A table of computed elastic constant C33 and elastic constant C11 for crystals of space group P-62m

Using PBEsol in the unnamed plane-wave code, we computed the elastic constant C33 and elastic constant C11 of 12 crystals of space group P-62m. The table summarizes these results.

```json
[
  {"crystal": "Rb5AgTe3", "C33 (GPa)": 17.3, "C11 (GPa)": 20.59},
  {"crystal": "BaI2", "C33 (GPa)": 32.5, "C11 (GPa)": 40.12},
  {"crystal": "BaLiP", "C33 (GPa)": 80.9, "C11 (GPa)": 49.14},
  {"crystal": "SrLiP", "C33 (GPa)": 105.7, "C11 (GPa)": 73.96},
  {"crystal": "ThCs2F6", "C33 (GPa)": 114.3, "C11 (GPa)": 65.15},
  {"crystal": "CaLiP", "C33 (GPa)": 127.4, "C11 (GPa)": 97.07},
  {"crystal": "Zr3Al3PdRh2", "C33 (GPa)": 158.8, "C11 (GPa)": 234.11},
  {"crystal": "AlFe6Ge2", "C33 (GPa)": 210.7, "C11 (GPa)": 250.82},
  {"crystal": "Cu2Si", "C33 (GPa)": 216.6, "C11 (GPa)": 253.37},
  {"crystal": "Zr3Al3Cu2Pt", "C33 (GPa)": 219.4, "C11 (GPa)": 227.34},
  {"crystal": "HfMoSi", "C33 (GPa)": 262.4, "C11 (GPa)": 321.54},
  {"crystal": "TaPdSi", "C33 (GPa)": 306.9, "C11 (GPa)": 355.08}
]
```

Among these crystals, the elastic constant C11 is highest for TaPdSi (355.08 GPa). It is lowest for Rb5AgTe3 (20.59 GPa). A higher elastic constant C33 usually goes with a higher elastic constant C11 in this set. The trend does not hold for Zr3Al3Cu2Pt and AlFe6Ge2. Zr3Al3Cu2Pt has an elastic constant C33 of 219.4 GPa, which is higher than the 210.7 GPa of AlFe6Ge2. Its elastic constant C11 of 227.34 GPa is still lower than the 250.82 GPa of AlFe6Ge2. The elastic constant C11 decreases monotonically in CaLiP 97.07 GPa, SrLiP 73.96 GPa, BaLiP 49.14 GPa, where one element goes down its group. We separate the 3 crystals that contain silicon from the rest. Their mean elastic constant C11 is 310.00 GPa, against 117.59 GPa for the others.